### Volume per atom and density for a set of crystals of space group P-43m that contain boron

For 14 crystals of space group P-43m that contain boron, volume per atom and density were computed at the PBE level using VASP and are summarized in the table. Mean atomic mass is determined by the formula and was not computed.

```
crystal  volume per atom (Å³)  mean atomic mass (u)  density (g/cm³)
Pd4B                     14.8                  87.3              9.8
Al3BSb4                  27.0                  72.3              4.4
Ga4BAs3                  21.2                  64.3              5.0
Al3BAs4                  21.0                  48.9              3.9
Ti4B                     16.9                  40.5              4.0
RuMoB4                   16.4                  40.0              4.0
RuB4                      9.5                  28.9              5.0
Cr3B4                     9.5                  28.5              5.0
Zn3BH4                   12.0                  26.4              3.7
Si4BN3                   10.4                  20.6              3.3
B7Se                      9.3                  19.3              3.5
TiB4                     10.5                  18.2              2.9
B4C3                      8.2                  11.3              2.3
Be7B                     14.1                   9.2              1.1
```

The data show a general trend of volume per atom rising with mean atomic mass. RuB4 deviates from this trend: its mean atomic mass (28.9 u) exceeds that of Be7B (9.2 u), yet its volume per atom (9.5 Å³) is smaller than that of Be7B (14.1 Å³). The volume per atom ranges from 8.2 Å³ for B4C3 to 27.0 Å³ for Al3BSb4.